**Results for films that contain germanium: work function and density of states near the Fermi level**

The table lists the work function and density of states near the Fermi level of 8 films that contain germanium, calculated with PBEsol in SIESTA. Before these calculations, all structures had been relaxed with LDA.

| crystal | crystal structure | film | work function (eV) | DOS within 0.2 eV of the Fermi level (states/eV per atom) |
|---|---|---|---|---|
| TaMnGe4(100) | C2/m | 12.2 Å | 4.5 | 0.5 |
| HfTiGe2(010) | Amm2 | 7.5 Å | 3.7 | 0.7 |
| Ni2SiGe(010) | Pmc2_1 | 16.8 Å | 4.2 | 0.4 |
| BaZrGe2(100) | Pmn2_1 | 5.8 Å | 2.6 | 0.5 |
| Si2Ge2SnC(100) | Imm2 | 5.6 Å | 4.8 | 0.3 |
| ScRuGe(10-10) | P-62m | 5.9 Å | 3.6 | 0.8 |
| SiGe2C(11-20) | R3m | 5.3 Å | 4.8 | 0.4 |
| NiGe(100) | Pnma | 10.5 Å | 4.5 | 0.4 |

The density of states near the Fermi level and the work function tend to move in opposite directions: where the density of states near the Fermi level is higher, the work function is usually smaller. TaMnGe4(100) and Ni2SiGe(010) break the pattern. TaMnGe4(100) has the higher density of states near the Fermi level, 0.5 states/eV per atom to 0.4 states/eV per atom, but its work function is larger, 4.5 eV to 4.2 eV. Among the 3 crystals that contain silicon, the density of states near the Fermi level averages 0.4 states/eV per atom. The other crystals average 0.6 states/eV per atom.